**How crystals that contain niobium compare in formation energy and mean nearest-neighbour distance**

For 9 crystals that contain niobium, we calculate the formation energy and mean nearest-neighbour distance with rev-vdW-DF2, running the calculations in CP2K, and collect the results in the table below. Unlike the other columns, the mean atomic mass needs no calculation beyond the formula itself.

| crystal | mean atomic mass (u) | formation energy (eV/atom) | mean nearest-neighbour distance (Å) |
|---|---|---|---|
| ZrNb2N3 (P-3m1) | 53.18 | −1.4611 | 2.233 |
| Nb3MoS8 (Cm) | 52.60 | −1.1893 | 2.460 |
| Hf4Nb3C7 (C2/m) | 76.91 | −0.9500 | 2.270 |
| Nb2TeSeS2 (R3m) | 76.08 | −0.9489 | 2.561 |
| NbB2 (P6/mmm) | 38.18 | −0.7537 | 2.009 |
| Nb2WMoSe8 (Pmm2) | 91.45 | −0.7229 | 2.582 |
| NbPt2Si3 (Pmc2_1) | 94.55 | −0.6406 | 2.467 |
| NbSnSe3S (P3m1) | 80.10 | −0.4556 | 2.673 |
| NbW2 (I4/mmm) | 153.53 | −0.0406 | 2.762 |

- NbW2 has the highest formation energy in the table, −0.0406 eV/atom, while ZrNb2N3 has the lowest, −1.4611 eV/atom.
- Crystals with a higher mean atomic mass mostly have a higher formation energy as well.
- With a mean atomic mass of 53.18 u, ZrNb2N3 outranks NbB2 at 38.18 u. Its formation energy, however, comes out lower: −1.4611 eV/atom for ZrNb2N3 against −0.7537 eV/atom for NbB2.